## Refractive index and effective hole mass of crystals of four elements

For 12 crystals of four elements, the table gives the refractive index and effective hole mass as calculated in the unnamed code at the r2SCAN+D3(BJ)-ATM level. Structure relaxation was done separately, with r2SCAN, before these runs. Mean atomic masses need no calculation of the kind above. They are read off the chemical formula.

| crystal | structure | long-wavelength refractive index | hole mass (mₑ) | mean atomic mass (u) |
|---|---|---|---|---|
| Ti2SiGeO8 | C2 | 1.6 | 2.1 | 27.0 |
| TiSi2GeO8 | C2 | 1.6 | 2.6 | 25.4 |
| Sc2AlInO6 | R3 | 2.0 | 1.7 | 32.8 |
| Mg2SiGeN4 | P2_1 | 2.1 | 1.6 | 25.7 |
| Mg2TiGeO6 | C2/m | 2.1 | 1.0 | 26.5 |
| Si3Ge2SnN8 | Pm | 2.1 | 1.4 | 32.9 |
| Ti2SiGeO8 | Immm | 2.3 | 1.7 | 27.0 |
| GaCd2AgS4 | I-42m | 2.4 | 0.5 | 66.3 |
| Li2YSbSe4 | P2/m | 2.9 | 0.3 | 67.6 |
| Al2Ga3InP6 | C2 | 3.0 | 0.3 | 47.0 |
| Al2Ga2As3P | P-4m2 | 3.1 | 0.2 | 56.1 |
| Li2YSbTe4 | P2/m | 3.3 | 0.2 | 91.9 |

The mean refractive index is 2.0 among the 6 crystals that contain germanium and 2.8 among the rest. The refractive index and the effective hole mass tend to move in opposite directions: a higher refractive index usually comes with a smaller effective hole mass. The tendency does not hold for Ti2SiGeO8 (Immm) and Mg2TiGeO6. Although Ti2SiGeO8 (Immm) has a higher refractive index (2.3 against 2.1), its effective hole mass of 1.7 mₑ is larger than the 1.0 mₑ of Mg2TiGeO6.